**Point defects in crystals that contain titanium, calculated distance to the site's neighbours and change in volume per atom**

For 10 point defects in crystals that contain titanium, distance to the site's neighbours and change in volume per atom were calculated with MACE-MPA-0 using MACE. The results are tabulated below.

```
crystal     crystal structure                      defect  mean distance to neighbours (Å)  change in volume (%)
ZrTi2O                   Cmmm                       25% W                             3.08                  -2.0
Ti5Se4                   I4/m  Cl-doped, cell of 27 atoms                             2.59                  -0.6
Ti3WC4                   R-3m  Mg-doped, cell of 32 atoms                             2.21                   0.5
Ti3CrN4                 Pm-3m  Mo-doped, cell of 32 atoms                             2.19                   1.3
Ti2Cu                  I4/mmm  Zr-doped, cell of 27 atoms                             2.87                   1.3
TiTa2NbCo8               P3m1                    12.5% Al                             2.40                   1.9
TiSiO4                  P-6m2  Al-doped, cell of 36 atoms                             1.75                   1.9
TiN                 rock salt   P-doped, cell of 32 atoms                             2.27                   3.1
HfTiO4                   P2/c                    16.7% Bi                             2.25                   3.9
Ti2AlCu                  Cmmm                      25% Zr                             2.83                   5.1
```

The change in volume per atom and the distance to the site's neighbours show no clear relation in this table. Ti2AlCu with 25% Zr has the largest change in volume per atom in the table, 5.1 %. The smallest change in volume per atom, -2.0 %, belongs to ZrTi2O with 25% W.